## Computed longitudinal speed of sound, volume per atom and density of crystals that contain hafnium

Here we gather the calculated longitudinal speed of sound, volume per atom and density of 10 crystals that contain hafnium. Every value was obtained with r2SCAN+rVV10 using VASP 6.6.1.

| crystal | structure | longitudinal speed of sound (km/s) | volume per atom (Å³) | density (g/cm³) |
|---|---|---|---|---|
| HfAg3 | Cu3Au type | 3.73 | 18.3 | 11.4 |
| HfRu | CsCl type | 5.12 | 16.7 | 13.9 |
| HfRh3 | Cu3Au type | 5.59 | 14.9 | 13.6 |
| HfSiC2 | P-4m2 | 5.76 | 13.0 | 7.4 |
| HfRh3B | Pm-3m | 5.78 | 13.7 | 12.1 |
| HfGeN2 | R-3m | 5.91 | 12.6 | 9.2 |
| HfN | rock salt | 6.12 | 11.4 | 14.0 |
| ZrHfO4 | I-4m2 | 6.21 | 14.0 | 6.6 |
| HfO2 | fluorite | 6.39 | 10.6 | 11.0 |
| HfB2 | P6/mmm | 7.35 | 9.8 | 11.3 |

Of all the crystals in the table, HfB2 has the highest longitudinal speed of sound, at 7.35 km/s, whereas HfAg3 has the lowest longitudinal speed of sound, at 3.73 km/s. The table suggests that the volume per atom runs against the longitudinal speed of sound, so that a higher longitudinal speed of sound generally goes along with a smaller volume per atom. ZrHfO4 and HfSiC2 run against this tendency. ZrHfO4 has the higher longitudinal speed of sound (6.21 km/s against 5.76 km/s), while its volume per atom of 14.0 Å³ is larger than the 13.0 Å³ of HfSiC2.